# Calculated defect formation energy and maximum shift of a host atom for point defects in crystals that contain molybdenum

The table below covers 9 point defects in crystals that contain molybdenum. The defect formation energy and maximum shift of a host atom in it were calculated with r2SCAN+rVV10, using VASP.

| crystal | crystal structure | defect | defect formation energy (eV) | max. shift of a host atom (Å) |
|---|---|---|---|---|
| Mo4Te6SeS | P3m1 | S-on-Mo antisite (site 4 of 4), cell of 36 atoms | 4.5 | 0.34 |
| MoTeSe | Cm | Mo vacancy (next to 1 Se and 5 Te), cell of 23 atoms | 3.3 | 0.39 |
| TaW2MoSe8 | Pmm2 | Se vacancy (site 3 of 4), cell of 23 atoms | 2.7 | 0.17 |
| NbWMo2Se8 | P-6m2 | W-on-Mo antisite, cell of 36 atoms | 0.4 | 0.01 |
| TaMoTe2Se2 | P3m1 | Se vacancy (next to 3 Mo), cell of 23 atoms | 3.6 | 0.10 |
| Nb2WMoS8 | Pmm2 | Mo-on-S antisite (site 2 of 4), cell of 24 atoms | 4.0 | 0.17 |
| HfMoTeSe3 | P3m1 | Se-on-Hf antisite, cell of 24 atoms | 3.3 | 0.22 |
| Nb2WMoSe8 | Pmm2 | Nb vacancy (site 2 of 2), cell of 23 atoms | 4.5 | 0.08 |
| MoSe2 | P6_3/mmc | Mo-on-Se antisite, cell of 24 atoms | 3.8 | 0.06 |

Among these crystals, the Mo vacancy in MoTeSe has the largest maximum shift of a host atom, 0.39 Å, while the W-on-Mo antisite in NbWMo2Se8 has the smallest, 0.01 Å. Maximum shift of a host atom and defect formation energy don't seem to be connected in any clear way for these crystals. Take the 4 crystals that contain tellurium. Their mean maximum shift of a host atom is 0.26 Å. For the remaining crystals it's 0.10 Å. The defects are neutral, and their energies are for atoms exchanged with the pure elements.